Crystals of space group C2/m: formation energy and maximum atomic spin moment

Here are 12 crystals of space group C2/m. For each I give the formation energy and maximum atomic spin moment as I calculated them at the LDA level with VASP.

```
crystal     formation energy (eV/atom)  max. spin moment of an atom (μB)
TaNbV2O8                        -2.906                             1.438
V2MnCrO8                        -2.361                             3.346
V2MnInO8                        -2.310                             3.356
Li3Ni2SbO6                      -1.747                             1.479
Zn3CuO4                         -1.354                             0.460
Fe3Ni3Se8                       -0.355                             0.615
Fe2Ni3                          -0.011                             2.339
Ni6Pt                            0.002                             0.618
FeCoNi2                          0.011                             2.239
FeCoNi                           0.022                             1.607
Fe7Ni                            0.029                             1.973
ZnCo2Ag                          0.234                             1.306
```

There is no pattern I can make out linking formation energy to maximum atomic spin moment for these crystals. I averaged the maximum atomic spin moment separately: 2.713 μB for the 3 crystals that contain vanadium, and 1.404 μB for the rest.